Ionisation energy, band gap, mean nearest-neighbour distance and electron affinity for a set of films with (100) faces

For 16 films with (100) faces, the table gives the ionisation energy, band gap, mean nearest-neighbour distance and electron affinity as obtained from r2SCAN+D3(BJ) calculations carried out with the unnamed code.

```
crystal          crystal structure    film  ionisation energy (eV)  band gap (eV)  mean nearest-neighbour distance (Å)  electron affinity (eV)
SnO2(100)                   rutile   9.7 Å                   8.424            2.2                               2.0255                    6.19
V2O5(100)                     Pmmn   5.3 Å                   8.587            2.7                               1.6634                    5.84
Ag2HgGeSe4(100)              I-42m  11.8 Å                   6.097            1.0                               2.4415                    5.08
ZrSO(100)                   P4/nmm  19.9 Å                   6.092            1.4                               2.3317                    4.65
Zn2GeSnAs4(100)                I-4  11.5 Å                   5.207            0.6                               2.4390                    4.61
CdSO4(100)                  Pmn2_1  13.0 Å                   7.919            3.6                               1.6013                    4.28
AlGa2P3(100)                  Imm2  11.7 Å                   5.690            1.5                               2.3321                    4.22
ZnO(100)                  P4_2/mnm   5.5 Å                   5.455            1.8                               1.8597                    3.64
Ga2O3(100)                    Pbcn   7.4 Å                   6.756            3.1                               1.8858                    3.62
SiO2(100)                   rutile   8.4 Å                   9.086            5.7                               1.7248                    3.43
ZnP2(100)                   Pna2_1   4.6 Å                   5.195            1.8                               2.2128                    3.39
BaBiClO2(100)                 Cmcm   5.8 Å                   6.461            3.1                               2.4208                    3.33
GaAlN2(100)                  P-4m2  11.0 Å                   5.800            2.5                               1.8730                    3.32
BaCdPF(100)                 P4/nmm  10.9 Å                   3.736            1.2                               2.5836                    2.53
ZrHfO4(100)                   Pmmn   3.6 Å                   6.407            4.2                               1.9844                    2.23
SrO2(100)                     Cmcm   7.7 Å                   4.305            3.0                               1.8196                    1.35
```

Of the crystals listed, SiO2(100) has the largest band gap, 5.7 eV, and Zn2GeSnAs4(100) the smallest, 0.6 eV. There is a general tendency in the table for the mean nearest-neighbour distance to be smaller when the band gap is larger.

An exception is found in BaBiClO2(100) and ZnO(100), where the crystal with the larger band gap, BaBiClO2(100) (3.1 eV against 1.8 eV), has the larger mean nearest-neighbour distance, 2.4208 Å against 1.8597 Å. The 10 crystals that contain oxygen have a mean band gap of 3.1 eV, compared with 1.4 eV for the rest.